For 8 crystals that contain oxygen, the band gaps listed here come from calculations with LAK, carried out in VASP 6.6.1. The structures themselves were not optimized in this step but had already been relaxed with r2SCAN. One column stands apart: the mean atomic mass is read off the formula, not obtained from the calculations.

| crystal | band gap (eV) | mean atomic mass (u) |
|---|---|---|
| Mg4Zn3O7 (R3m) | 3.3 | 29 |
| TiO2 (Pbcn) | 3.1 | 27 |
| Ba2SrTi3O9 (P-3m1) | 2.4 | 43 |
| BaSrPt2O6 (P-6m2) | 2.2 | 71 |
| HfMoO5 (I4mm) | 1.4 | 51 |
| Ta3WO8 (Cmmm) | 0.0 | 71 |
| Hf2NbO6 (P-3m1) | 0.0 | 61 |
| BaCaNb2O6 (Amm2) | 0.0 | 46 |

In most cases, the crystals with the higher mean atomic mass turn out to be the ones with the smaller band gap. Not every crystal follows suit. Although BaSrPt2O6 exceeds BaCaNb2O6 in mean atomic mass, with 71 u against 46 u, its band gap of 2.2 eV is larger than that of BaCaNb2O6, which is 0.0 eV.